Effective hole mass and minimum optical phonon frequency for a set of crystals that contain gallium

Calculations with LDA in CP2K 2026.2 were carried out for 13 crystals that contain gallium, and the resulting effective hole mass and minimum optical phonon frequency are collected in the table.

| crystal | structure | hole mass (mₑ) | min. optical phonon at Γ (cm⁻¹) |
|---|---|---|---|
| Rb2GaInSe4 | I-42m | 0.53 | 63.65 |
| Ga3AlAs4 | P-43m | 0.11 | 69.45 |
| Ga2CdS4 | spinel | 0.67 | 70.74 |
| ZnAlGaSe4 | I-4 | 0.32 | 82.04 |
| K2GaInSe4 | I-42m | 0.73 | 69.83 |
| Ga2Ge2O5 | P-3m1 | 1.04 | −164.20 |
| Ga4TeSeS2 | Pm | 0.51 | 47.46 |
| GaS | R-3m | 0.34 | 74.94 |
| Ga2SeS | R3m | 0.28 | 64.60 |
| GaAlP2 | R3m | 0.26 | 91.76 |
| GaAlAs2 | P3m1 | 0.16 | 63.77 |
| Cs2GaInSe4 | I-42m | 0.51 | 49.78 |
| GaIn2Se3 | C2/m | 0.23 | 35.10 |

In terms of effective hole mass, Ga2Ge2O5 comes out on top with 1.04 mₑ, and Ga3AlAs4 at the bottom with 0.11 mₑ. Within this table, minimum optical phonon frequency cannot be predicted from effective hole mass in any evident way. Negative values in the phonon table are used to denote imaginary frequencies, and an imaginary frequency indicates that the structure is not stable in this form.